### Minimum direct gap and refractive index of crystals of space group P4mm that contain oxygen

Here we have 6 crystals of space group P4mm that contain oxygen, and the table gives their minimum direct gap and refractive index as we calculate them with PBEsol in VASP.

| crystal | minimum direct gap (eV) | long-wavelength refractive index |
|---|---|---|
| SrHfO3 | 4.0 | 2.102 |
| SrZrO3 | 3.6 | 2.136 |
| MgZnO2 | 2.9 | 2.050 |
| SrTiO3 | 2.2 | 2.502 |
| HfSnO3 | 2.0 | 2.532 |
| Ba2TiPbO6 | 1.6 | 2.411 |

The minimum direct gap runs from 1.6 eV for Ba2TiPbO6 up to 4.0 eV for SrHfO3. If we compare any two crystals, the one with the higher refractive index most often has the smaller minimum direct gap. Compare SrHfO3 with MgZnO2. With 2.102 against 2.050, SrHfO3 has the higher refractive index, yet its minimum direct gap of 4.0 eV comes out larger than the 2.9 eV we find for MgZnO2. SrTiO3 2.2 eV, SrZrO3 3.6 eV, SrHfO3 4.0 eV: we swap one element for the next one down its group, and the minimum direct gap goes up at every step.